**Electron affinity, ionisation energy and band gap across a set of films with (11-20) faces**

For 7 films with (11-20) faces the table gives electron affinity, ionisation energy and band gap. The numbers were calculated with HSE06@PBE, run in GPAW 26.7.0. The atoms sit where a prior PBE relaxation put them.

```
crystal,crystal structure,film,electron affinity (eV),ionisation energy (eV),band gap (eV)
Mg3Se2S(11-20),P3m1,8.3 Å,3.147,6.9,3.8
MgZnTe2(11-20),P3m1,4.5 Å,2.817,6.3,3.5
NaS(11-20),P6_3/mmc,6.8 Å,2.507,4.8,2.3
SrPbTe2(11-20),R-3m,9.4 Å,2.833,5.0,2.1
SiGe(11-20),P3m1,"7.9 Å, H-capped",3.168,5.0,1.8
SnPbSeS(11-20),R3m,6.4 Å,3.845,4.7,0.8
AlBiO3(11-20),R3c,8.1 Å,2.211,6.2,4.0
```

The largest electron affinity belongs to SnPbSeS(11-20), at 3.845 eV, and the smallest electron affinity to AlBiO3(11-20), at 2.211 eV. Crystals with a larger electron affinity tend to have a smaller band gap, though not in every case. Mg3Se2S(11-20) breaks this: its electron affinity is larger than that of NaS(11-20), 3.147 eV against 2.507 eV, yet its band gap is larger, 3.8 eV against 2.3 eV. Mg3Se2S(11-20) and SiGe(11-20) match in electron affinity, 3.147 eV to 3.168 eV, yet differ clearly in band gap, 3.8 eV to 1.8 eV.